## Calculated minimum direct gaps of crystals of space group P3m1

We calculate minimum direct gaps for 11 crystals of space group P3m1 with TASK, using VASP, and list them below. These calculations use structures relaxed earlier with r2SCAN. The formula alone fixes the mean atomic mass, so no calculation enters that column.

| crystal | mean atomic mass (u) | minimum direct gap (eV) |
|---|---|---|
| LiGaTe2 | 83.0 | 1.09 |
| GaB2SbAs2 | 60.5 | 0.72 |
| LiInTe2 | 94.2 | 1.68 |
| GaAlN2 | 31.2 | 4.16 |
| LiAlTe2 | 72.3 | 2.37 |
| Si5Ge | 35.5 | 2.23 |
| Al6As5P | 47.3 | 3.20 |
| Al5GaN6 | 24.1 | 4.63 |
| GaB2Sb3 | 76.1 | 0.21 |
| CaTiN2 | 29.0 | 2.65 |
| TiCdN2 | 47.1 | 1.31 |

Across the table, mean atomic masses and minimum direct gaps mostly move in opposite directions. Exceptions exist, among them LiInTe2 and GaB2SbAs2. The mean atomic mass of LiInTe2 is higher (94.2 u versus 60.5 u), while its minimum direct gap is larger (1.68 eV versus 0.72 eV).

Crystals that contain aluminium (4 in the table) average 3.59 eV in minimum direct gap, against 1.41 eV for the others. The mean atomic mass hardly separates Al6As5P (47.3 u) from TiCdN2 (47.1 u), yet the minimum direct gap does: 3.20 eV for the first, 1.31 eV for the second.